# Density of states near the Fermi level and Fermi velocity of crystals that contain carbon

The numbers below are calculated, not measured. They give density of states near the Fermi level and Fermi velocity for 16 crystals that contain carbon, from AM05 runs in SIESTA. Before these runs, the structures were relaxed with a different method, PBE. The mean atomic mass only depends on the formula. It isn't one of the calculated values.

| crystal | structure | mean atomic mass (u) | DOS within 0.2 eV of the Fermi level (states/eV per atom) | mean Fermi velocity (×10⁵ m/s) |
|---|---|---|---|---|
| Ti2CN | P-3m1 | 30.44 | 0.4 | 3.690 |
| VC | rock salt | 31.48 | 0.6 | 4.740 |
| VCrCN | R3m | 32.24 | 0.7 | 2.200 |
| NbSiC2 | R3m | 36.25 | 0.5 | 3.354 |
| V2C | CdI2 type | 37.96 | 0.5 | 2.126 |
| TiNbC2 | R-3m | 41.20 | 0.3 | 6.076 |
| NbCrC2 | R-3m | 42.23 | 0.6 | 3.296 |
| NbVCN | P3m1 | 42.47 | 0.7 | 2.740 |
| CrMoCN | R3m | 43.49 | 0.4 | 3.473 |
| CrRuCN | R3m | 44.77 | 0.8 | 1.673 |
| ZrC | rock salt | 51.62 | 0.2 | 5.604 |
| Zr2CN | P4/mmm | 52.12 | 0.3 | 8.003 |
| NbC | rock salt | 52.46 | 0.4 | 8.089 |
| CrWCN | R3m | 65.46 | 0.3 | 3.875 |
| Nb2C | CdI2 type | 65.94 | 0.5 | 2.971 |
| Ta2C | CdI2 type | 124.64 | 0.2 | 4.398 |

There is a rough inverse trend. A higher density of states near the Fermi level mostly comes with a lower Fermi velocity. It doesn't hold for every pair. NbC has a density of states near the Fermi level of 0.4 states/eV per atom and Ta2C one of 0.2 states/eV per atom. Still, the Fermi velocity of NbC (8.089 ×10⁵ m/s) is higher than that of Ta2C (4.398 ×10⁵ m/s). In V2C 2.126 ×10⁵ m/s, Nb2C 2.971 ×10⁵ m/s, Ta2C 4.398 ×10⁵ m/s, one element is replaced by the next one down its group. Each step raises the Fermi velocity. CrRuCN has the lowest Fermi velocity here, 1.673 ×10⁵ m/s. At the other end is NbC, with 8.089 ×10⁵ m/s. Group the crystals by whether they contain chromium. The 5 that do have a mean Fermi velocity of 2.903 ×10⁵ m/s. The others come to 4.708 ×10⁵ m/s.

Keep in mind that some of these crystals exist only on paper. The calculations do not tell us whether all of them can be made.